### Calculated volume per atom, density and formation energy of crystals of space group C2/m

Below are 16 crystals of space group C2/m. The volume per atom, density and formation energy in the table come from r2SCAN+D3(BJ) calculations run in the unnamed code. Unlike the other columns, the mean atomic mass comes from the formula, not from the calculations.

| crystal | volume per atom (Å³) | density (g/cm³) | formation energy (eV/atom) | mean atomic mass (u) |
|---|---|---|---|---|
| H4SeC9N2 | 10.47 | 2.171 | 0.12 | 14 |
| BiSbTe3 | 33.93 | 6.985 | -0.14 | 143 |
| SbAsS3 | 23.77 | 4.092 | -0.25 | 59 |
| BiSbSe3 | 28.50 | 6.614 | -0.31 | 114 |
| BiSbS3 | 25.84 | 5.487 | -0.38 | 85 |
| IrBr3 | 26.37 | 6.798 | -0.60 | 108 |
| TiSn2Te2S4 | 25.91 | 4.762 | -0.65 | 74 |
| Al2Se5 | 24.91 | 4.275 | -0.67 | 64 |
| HfTiSe4 | 23.58 | 6.364 | -1.41 | 90 |
| ZrTiSe4 | 23.73 | 5.305 | -1.42 | 76 |
| Zr3TiNb2N6 | 11.10 | 7.373 | -1.72 | 49 |
| Hf3Se2S4 | 23.37 | 6.488 | -1.78 | 91 |
| Al2GaAg3O6 | 11.19 | 6.716 | -1.95 | 45 |
| Sc2S3 | 20.98 | 2.945 | -2.25 | 37 |
| Na2Al3AgO6 | 9.71 | 4.715 | -2.57 | 28 |
| TiZnO3 | 11.13 | 4.810 | -2.61 | 32 |

- There is a tendency for the mean atomic mass to be higher where the volume per atom is larger.
- TiSn2Te2S4 and Hf3Se2S4 go against this: the volume per atom of TiSn2Te2S4 is larger (25.91 Å³ against 23.37 Å³), yet its mean atomic mass is lower (74 u against 91 u).
- For BiSbS3 25.84 Å³, BiSbSe3 28.50 Å³, BiSbTe3 33.93 Å³, where only one element moves down the group, the volume per atom goes up each time.